Oxygen interstitials and their defect formation energy and maximum gap near the Fermi level

Calculations with GPAW at the PBEsol level have now been completed for 10 oxygen interstitials, and the table gives their defect formation energy and maximum gap near the Fermi level.

| crystal | crystal structure | defect | defect formation energy (eV) | max. gap near the Fermi level (eV) |
|---|---|---|---|---|
| InP | zinc blende | O interstitial, cell of 33 atoms | −1.190 | 0.590 |
| In2SiGeO7 | Cm | O interstitial, cell of 34 atoms | 1.603 | 2.062 |
| KMgF3 | cubic perovskite | O interstitial, cell of 41 atoms | 3.448 | 3.397 |
| Cs3HF2 | Immm | O interstitial, cell of 31 atoms | −3.466 | 3.177 |
| SiO2 | P4_2/mnm | O interstitial, cell of 25 atoms | 9.488 | 5.288 |
| BN | wurtzite | O interstitial, cell of 37 atoms | 6.202 | 3.872 |
| Al2O3 | R-3c | O interstitial, cell of 41 atoms | 3.594 | 4.743 |
| LuPO4 | I4_1/amd | O interstitial, cell of 37 atoms | 2.375 | 4.319 |
| KI | rock salt | O interstitial, cell of 33 atoms | 0.542 | 2.490 |
| ZrTiO4 | I4_1/a | O interstitial, cell of 25 atoms | 1.700 | 2.836 |

Ranked by maximum gap near the Fermi level, the O interstitial in SiO2 stands at the top with 5.288 eV and the O interstitial in InP at the bottom with 0.590 eV. Crystals with a larger maximum gap near the Fermi level mostly have a higher defect formation energy as well, though not in every case. Against this trend, the O interstitial in Cs3HF2 has a larger maximum gap near the Fermi level than the O interstitial in In2SiGeO7 (3.177 eV and 2.062 eV), but its defect formation energy of −3.466 eV is lower than the 1.603 eV of the O interstitial in In2SiGeO7. All defects considered here are neutral. Their energies refer to atoms exchanged with the pure elements.